### Table of density of states near the Fermi level, net spin moment per atom and surface energy for films with (001) faces

Using VASP with PBEsol, we calculated the density of states near the Fermi level, net spin moment per atom and surface energy of 9 films with (001) faces. The table summarises these values.

\begin{tabular}{lrrrrr}
\hline
crystal & crystal structure & film & DOS within 0.2 eV of the Fermi level (states/eV per atom) & net moment per atom (μB) & surface energy (J/m²) \\
\hline
YCrO4(001) & I4\_1/a & 11.1 Å & 0.43 & 0.17 & 0.71 \\
VO2(001) & rutile & 7.0 Å & 0.47 & 0.20 & 1.44 \\
Co(001) & fcc & 3.5 Å & 1.25 & 1.77 & 2.88 \\
MnAl2FeSn2(001) & P-4m2 & 6.0 Å & 0.83 & 0.49 & 1.02 \\
CrB(001) & Cmcm & 11.6 Å & 0.73 & 0.15 & 4.32 \\
FeCo3(001) & P2/m & 8.1 Å & 1.09 & 1.88 & 2.55 \\
MnFe2(001) & Fmmm & 17.9 Å & 1.21 & 1.69 & 2.92 \\
MnS2(001) & Fd-3m & 9.3 Å & 0.46 & 0.89 & 0.59 \\
CrAl2FeGe2(001) & P-4m2 & 23.0 Å & 0.54 & 0.49 & 1.53 \\
\hline
\end{tabular}

Crystals with a higher density of states near the Fermi level mostly have a higher surface energy as well, although this is a tendency rather than a strict rule. Compare Co(001) with CrB(001). Although the density of states near the Fermi level of Co(001) (1.25 states/eV per atom) is higher than that of CrB(001) (0.73 states/eV per atom), the surface energy of Co(001) (2.88 J/m²) is lower than that of CrB(001) (4.32 J/m²). Among these crystals, CrB(001) has the highest surface energy, at 4.32 J/m², and MnS2(001) the lowest surface energy, at 0.59 J/m².